The elastic constant C13, shear modulus, elastic constant C44 and minimum direct gap of crystals of space group R3m

Here are the elastic constant C13, shear modulus, elastic constant C44 and minimum direct gap I calculated for 16 crystals of space group R3m, using PBEsol as implemented in the unnamed plane-wave code.

| crystal | C13 (GPa) | shear modulus (GPa) | C44 (GPa) | minimum direct gap (eV) |
|---|---|---|---|---|
| GaBP2 | 50.57 | 80.4 | 73.3 | 1.21 |
| GaIn4P5 | 39.17 | 34.5 | 30.5 | 0.47 |
| GaInAsP | 36.40 | 34.8 | 31.6 | 0.31 |
| ZnHgSeS | 43.00 | 21.1 | 18.7 | 0.18 |
| Ga5AsP4 | 38.38 | 51.0 | 45.2 | 1.28 |
| Hf2CoCuGe2 | 93.15 | 82.2 | 80.2 | 0.96 |
| Al7Sb2As4P | 35.78 | 36.2 | 31.5 | 0.74 |
| ScIn3N4 | 86.02 | 49.4 | 40.4 | 0.42 |
| Zn4CdSe2S3 | 43.52 | 27.1 | 22.7 | 1.26 |
| Zn2TeSe | 33.27 | 25.9 | 22.6 | 0.51 |
| Al4GaN5 | 83.26 | 115.6 | 99.5 | 3.12 |
| Sr2ClF3 | 26.48 | 18.8 | 12.7 | 5.90 |
| Mg2Zn5Te6S | 29.32 | 18.1 | 13.7 | 0.72 |
| Mg2Be2TeSe3 | 32.43 | 22.5 | 16.5 | 0.92 |
| Al4SbAsP2 | 38.49 | 38.6 | 33.3 | 0.65 |
| ZrHf2N4 | 149.67 | 90.8 | 81.4 | 0.83 |

The elastic constant C44 and the shear modulus broadly go together here, so that a higher elastic constant C44 usually comes with a higher shear modulus. An example that does not follow the pattern is GaInAsP, whose elastic constant C44 of 31.6 GPa exceeds the 31.5 GPa of Al7Sb2As4P, while the shear modulus of GaInAsP (34.8 GPa) is lower than that of Al7Sb2As4P (36.2 GPa).